We ran LDA in VASP 6.6.1 on 12 crystals that contain barium. What came out is the shear modulus and volume per atom you see in the table. Measured volumes are usually slightly larger than those from LDA. So the LDA densities are slightly too high. One thing to keep in mind. These calculations do not tell us whether every one of these crystals can be made. Some exist only on paper.

| crystal | structure | shear modulus (GPa) | volume per atom (Å³) |
|---|---|---|---|
| BaLi5 | P6/mmm | 4 | 26.64 |
| BaCl2 | fluorite | 14 | 30.66 |
| BaClF | P4/nmm | 22 | 21.92 |
| BaCa2As2 | P-3m1 | 23 | 31.02 |
| BaSe | rock salt | 24 | 34.59 |
| BaS | rock salt | 27 | 31.35 |
| BaCaPt3O8 | R3m | 38 | 13.94 |
| BaSrO2 | P-6m2 | 42 | 17.63 |
| BaCaTiRuO6 | Pmmm | 95 | 11.66 |
| BaHf2PbO6 | P4/mmm | 103 | 13.80 |
| Ba2ScTaO6 | P4/mmm | 108 | 13.59 |
| Ba2TaAlO6 | P4/mmm | 122 | 12.54 |

Which crystal has the highest shear modulus? That's Ba2TaAlO6, at 122 GPa. The lowest belongs to BaLi5, at 4 GPa. Put the volume per atom next to the shear modulus. Mostly, when one goes up, the other goes down. Here's an exception. The volume per atom of BaSe, 34.59 Å³, is larger than the 26.64 Å³ of BaLi5. Even so, the shear modulus of BaSe is higher: 24 GPa, where BaLi5 has 4 GPa. Here's another one. BaS has the larger volume per atom, 31.35 Å³ against 21.92 Å³ for BaClF. But its shear modulus is higher: 27 GPa against 22 GPa. Average the shear modulus over the 6 crystals that contain oxygen. You get 85 GPa. Over the rest, 19 GPa. Here's a pair worth a look. Volume per atom: 13.94 Å³ for BaCaPt3O8, 13.80 Å³ for BaHf2PbO6. Close. Shear modulus: 38 GPa and 103 GPa. Not close.